What follows is a table of density and volume per atom for 12 crystals of two elements, all of it calculated with PBEsol in SIESTA.

| crystal | density (g/cm³) | volume per atom (Å³) |
|---|---|---|
| WS3 (ReO3 type) | 4.644 | 25.032 |
| ScF3 (ReO3 type) | 2.599 | 16.286 |
| AgAu (R-3m) | 14.883 | 17.005 |
| ZnPb (WC type) | 9.468 | 23.903 |
| SiGe9 (Imm2) | 4.901 | 23.100 |
| BaAu2 (P6/mmm) | 10.742 | 27.373 |
| BaPt (NiAs type) | 9.425 | 29.284 |
| AlAs (wurtzite) | 3.650 | 23.180 |
| Si3N4 (Fd-3m) | 3.977 | 8.368 |
| SiGe (Pmma) | 3.861 | 21.657 |
| KLi3 (Fm-3m) | 0.764 | 32.553 |
| LiAg3 (P6_3/mmc) | 8.456 | 16.227 |

Of all the crystals in the table, AgAu has the highest density, 14.883 g/cm³. The lowest density, 0.764 g/cm³, belongs to KLi3. The volume per atom tells me little about the density here. The two do not seem to be related in any clear way. Density is nothing more than the mean atomic mass divided by the volume per atom. For masses in u and volumes in Å³, multiplying by 1.6605 turns this into g/cm³.